We calculated the band gap, volume per atom and density of 14 crystals of space group I4_1/amd with SCAN, using VASP 6.6.1, and collect the results in the table below. Unlike the other columns, the mean atomic mass does not result from the calculations and is obtained from the formula alone.

```
crystal,mean atomic mass (u),band gap (eV),volume per atom (Å³),density (g/cm³)
TlReS4,86.5,0.82,29.78,4.8
NaReS4,56.2,0.47,27.64,3.4
Sn,118.7,0.00,27.45,7.2
AgReS4,70.4,1.40,25.53,4.6
Si2Sn,58.3,0.31,24.40,4.0
Si2Ge,42.9,0.68,20.72,3.4
ZrO2,41.1,4.48,14.33,4.8
SnO2,50.2,2.24,13.59,6.1
Si2C,22.7,0.00,13.04,2.9
LiTlO2,60.8,0.56,11.84,8.5
LiInO2,38.4,2.50,10.83,5.9
LiScO2,21.0,4.50,10.09,3.5
LiGaO2,27.2,4.11,8.62,5.2
SiO2,20.0,7.16,8.52,3.9
```

Among the crystals considered, TlReS4 has the largest volume per atom (29.78 Å³), whereas SiO2 has the smallest volume per atom (8.52 Å³). A higher mean atomic mass is, for most of the crystals, accompanied by a larger volume per atom. For LiTlO2 and Si2Ge the trend is reversed: LiTlO2 has the higher mean atomic mass of the two (60.8 u against 42.9 u), while its volume per atom is smaller (11.84 Å³ against 20.72 Å³).